# Computed density and mean nearest-neighbour distance across crystals that contain magnesium

For 17 crystals that contain magnesium, we calculated the density and mean nearest-neighbour distance with PBEsol+D3 as implemented in SIESTA. Unlike the other columns, the mean atomic mass was not calculated but taken from the formula.

| crystal | density (g/cm³) | mean nearest-neighbour distance (Å) | mean atomic mass (u) |
|---|---|---|---|
| MgCO3 (R-3c) | 3.035 | 1.457 | 17 |
| BaLi2MgP2O8 (P-3) | 3.968 | 1.742 | 26 |
| MgZn2CdO4 (Ima2) | 5.192 | 1.972 | 41 |
| Mg3CdO4 (Amm2) | 3.812 | 1.996 | 31 |
| MgB2Br8 (P-3m1) | 3.601 | 2.081 | 62 |
| MgZnO2 (I4_1/amd) | 5.366 | 2.093 | 30 |
| Mg5ZnO6 (C2/m) | 4.188 | 2.100 | 24 |
| MgZnO2 (P-3m1) | 5.372 | 2.106 | 30 |
| Ca2MgHgI2N2 (Cmm2) | 4.856 | 2.332 | 73 |
| MgS (P6_3mc) | 2.076 | 2.445 | 28 |
| Mg5CdS6 (P31m) | 2.578 | 2.450 | 36 |
| Mg2CdS3 (Cmc2_1) | 3.074 | 2.453 | 43 |
| MgZnSe2 (P-6m2) | 4.426 | 2.519 | 62 |
| MgCdCl4 (C2/m) | 3.407 | 2.538 | 46 |
| MgCdSe2 (P3m1) | 4.631 | 2.567 | 74 |
| RbMg2AsSe (I-4m2) | 3.026 | 2.674 | 58 |
| MgI2 (CdI2 type) | 4.639 | 2.918 | 93 |

The data give no clear sign that the mean atomic mass depends on the density. MgCO3 and RbMg2AsSe have nearly the same density, 3.035 g/cm³ and 3.026 g/cm³, but their mean atomic mass differs clearly, 17 u against 58 u.